**Crystals of space group Ima2: volume per atom and maximum atomic spin moment**

Below are the volume per atom and maximum atomic spin moment of 16 crystals of space group Ima2. All values were calculated with PBE+U using VASP.

```
crystal      volume per atom (Å³)  max. spin moment of an atom (μB)
Gd2Co2IrGe5                 17.34                              6.90
Na2MnTlF7                   15.41                              4.63
RbVWO6                      14.94                              0.00
Na2CaCrF7                   15.29                              2.91
Sr2CrInO5                   14.59                              2.89
Ba2CrInO5                   16.68                              2.79
Li2CdCoF7                   12.87                              3.27
Ca2CrInO5                   14.45                              2.94
Ca2AlFeO5                   12.32                              4.21
Ba2Co2O5                    15.26                              2.62
Cd2FeNiO5                   12.37                              4.22
Na2LiCrF7                   12.93                              2.02
K2InNiF7                    15.96                              1.84
Sr2MnAlO5                   13.16                              3.85
Ta2Ni2O7                    13.40                              1.80
MnNiPb2O5                   14.31                              3.83
```

Of all entries, Gd2Co2IrGe5 has the largest maximum atomic spin moment, at 6.90 μB, and RbVWO6 the smallest, at 0.00 μB. Across the table, knowing the maximum atomic spin moment of a crystal says little about its volume per atom. Down the group, with all else equal, the maximum atomic spin moment falls step by step: Ca2CrInO5 2.94 μB, Sr2CrInO5 2.89 μB, Ba2CrInO5 2.79 μB.